# Calculated longitudinal speed of sound, bulk modulus and density of crystals of three elements

The table below lists the longitudinal speed of sound, bulk modulus and density of 10 crystals of three elements, as calculated with PET-OMat-S in UPET 0.3.1.

```
crystal   structure  longitudinal speed of sound (km/s)  bulk modulus (GPa)  density (g/cm³)
ZrTa4N5       P-6m2                                6.60                 308            13.14
Zr3HfN4      P4/mmm                                6.86                 240             8.78
Ta2Co9W         R3m                                5.60                 232            12.57
Zr5Al2C3       R-3m                                6.80                 130             5.47
Ag3Au2Pt         C2                                3.37                 126            14.58
ScTaSn2      Pmn2_1                                3.91                  96             8.72
In7As5P2        R3m                                4.12                  51             5.12
Li5HfP3        C2/c                                5.24                  46             3.21
Li8Se3S       Pm-3m                                5.08                  33             2.59
CsHg4As3     P4/mmm                                1.95                  22             8.16
```

Of the crystals listed, Zr3HfN4 has the highest longitudinal speed of sound, at 6.86 km/s, and CsHg4As3 the lowest longitudinal speed of sound, at 1.95 km/s. In general, the longitudinal speed of sound increases with the bulk modulus, although the correspondence is not strict. Ag3Au2Pt departs from this tendency. Its bulk modulus is higher than that of Li5HfP3 (126 GPa against 46 GPa), yet its longitudinal speed of sound is lower (3.37 km/s against 5.24 km/s). Separating out the 3 crystals that contain zirconium gives a mean longitudinal speed of sound of 6.75 km/s for this group and 4.18 km/s for the others.